# Crystals that contain beryllium: density and volume per atom

Listed here are 10 crystals that contain beryllium with their density and volume per atom, each obtained from a PBE calculation in VASP 6.6.1.

```
crystal              density (g/cm³)  volume per atom (Å³)
Sr2Be (cubic Laves)             2.53                  40.2
BeCd2Te3 (Cc)                   5.51                  31.0
BeSe2 (P4/nmm)                  3.53                  26.1
BeTeS4 (P4mm)                   2.86                  25.6
BeSn2 (P-3m1)                   6.33                  21.6
Mg2Be (rutile)                  1.54                  20.7
Be3TeO2 (P6/mmm)                2.57                  20.1
Be4Se3 (C2)                     3.56                  18.2
Be3CdS2 (P6/mmm)                3.95                  14.3
MgBe2S3 (P-3m1)                 2.71                  14.1
```

At 6.33 g/cm³, the density of BeSn2 is the highest in the set, while Mg2Be comes lowest with 1.54 g/cm³. As far as this table goes, knowing the density says little about the volume per atom. To obtain the density, the mean atomic mass in u is divided by the volume per atom in Å³, and the result is multiplied by 1.6605 to give g/cm³.

With PBE, calculated volumes tend to be slightly too large, and densities accordingly slightly too low.